The maximum atomic spin moment and maximum gap near the Fermi level of point defects in crystals that contain oxygen

For this report, the maximum atomic spin moment and maximum gap near the Fermi level of 14 point defects in crystals that contain oxygen were calculated with PBEsol+D3(BJ) using GPAW, and the results are collected in the following table. Before these calculations, the structures of the crystals had been relaxed with a different method, r2SCAN.

| crystal | crystal structure | defect | max. spin moment of an atom (μB) | max. gap near the Fermi level (eV) |
|---|---|---|---|---|
| CsSbP2O8 | P-3 | 12.5% N | 0.3 | 2.65 |
| CaGe2O5 | Pbam | In-doped, cell of 32 atoms | 0.1 | 2.54 |
| SrCu2O2 | I4_1/amd | 12.5% N | 0.2 | 1.60 |
| LiIO3 | P6_3 | I vacancy, cell of 29 atoms | 0.1 | 1.85 |
| Mg2SiO4 | P-3m1 | F-doped, cell of 42 atoms | 0.3 | 3.00 |
| Li2O | antifluorite | 2.5% Cd | 0.1 | 3.25 |
| NaIO4 | I4_1/a | F-doped, cell of 24 atoms | 0.2 | 1.63 |
| Al2O3 | Pbcn | Pb-doped, cell of 40 atoms | 0.3 | 2.55 |
| Si3GeO8 | C2 | Si vacancy (site 1 of 2), cell of 23 atoms | 0.6 | 2.94 |
| SnSiO4 | Cmmm | 12.5% N | 0.3 | 0.69 |
| RbMgBO3 | P6_3/mmc | Ge-doped, cell of 36 atoms | 0.2 | 2.46 |
| Li14P2N6O3 | P-3 | Li vacancy (9-fold site), cell of 24 atoms | 0.1 | 3.82 |
| GeSnO4 | Pnc2 | Ge vacancy, cell of 23 atoms | 0.4 | 1.45 |
| AlGa2InO6 | R3 | Cd-doped, cell of 40 atoms | 0.1 | 2.04 |

- The maximum gap near the Fermi level ranges from 0.69 eV for SnSiO4 with 12.5% N, which has the smallest maximum gap near the Fermi level, up to 3.82 eV for the Li vacancy in Li14P2N6O3, which has the largest maximum gap near the Fermi level.
- Knowing the maximum atomic spin moment of a crystal in this table does not give a clear indication of its maximum gap near the Fermi level.
- Taking only the 3 crystals that contain lithium, the mean maximum gap near the Fermi level is 2.97 eV, while for the remaining crystals it is 2.14 eV.